8 crystals with the half-Heusler structure. Columns: lattice parameter a and minimum optical phonon frequency. Values calculated with PW91, run in GPAW.

| crystal | a (Å) | min. optical phonon at Γ (cm⁻¹) |
|---|---|---|
| LiZnN | 4.9277 | 319.6 |
| TiNiSn | 5.9396 | 215.7 |
| NiPdSi | 5.5470 | 202.1 |
| ZrNiSn | 6.1393 | 189.5 |
| PdPtSi | 5.7429 | 167.4 |
| HfNiSn | 6.1146 | 164.7 |
| LuPtSb | 6.5400 | 128.9 |
| YPtSb | 6.6111 | 121.6 |

Where the minimum optical phonon frequency is higher, the lattice parameter a is mostly smaller. Exception: TiNiSn has the higher minimum optical phonon frequency (215.7 cm⁻¹ vs 202.1 cm⁻¹ for NiPdSi), but its lattice parameter a is larger (5.9396 Å vs 5.5470 Å). TiNiSn 215.7 cm⁻¹, ZrNiSn 189.5 cm⁻¹, HfNiSn 164.7 cm⁻¹. Minimum optical phonon frequency decreases with each step down the group. Of all entries, LiZnN has the highest minimum optical phonon frequency and YPtSb the lowest (319.6 cm⁻¹ and 121.6 cm⁻¹). Mean minimum optical phonon frequency: 139.3 cm⁻¹ for the 3 crystals that contain platinum, 218.3 cm⁻¹ for the others.